Mean nearest-neighbour distance, energy above the bulk and layer spacing of sheets that contain zinc

This table contains 7 sheets that contain zinc with their mean nearest-neighbour distance, energy above the bulk and layer spacing, calculated with SevenNet-l3i5+D3(BJ) in SevenNet 0.13.0.

```
crystal	form	mean nearest-neighbour distance (Å)	energy above the bulk (J/m²)	layer spacing (Å)
ZnI2O6	2 layers	1.865	0.891	4.623
ZnSn3O4	2 layers	2.118	0.407	4.768
ZnSn5O6	2 layers	2.153	0.442	4.784
Zn2PBr	2 layers	2.378	0.298	6.939
Zn2PI	4 layers	2.416	0.445	7.054
ZnSnSe2	2 layers	2.555	0.378	7.766
ZnCd3Se4	5 layers	2.628	0.467	4.724
```

A larger layer spacing mostly goes with a lower energy above the bulk. Zn2PI departs from the tendency relative to ZnSn3O4: layer spacing 7.054 Å against 4.768 Å, energy above the bulk 0.445 J/m² against 0.407 J/m². Its energy above the bulk is thus higher although its layer spacing is larger. Energy above the bulk ranges from 0.298 J/m² for Zn2PBr to 0.891 J/m² for ZnI2O6.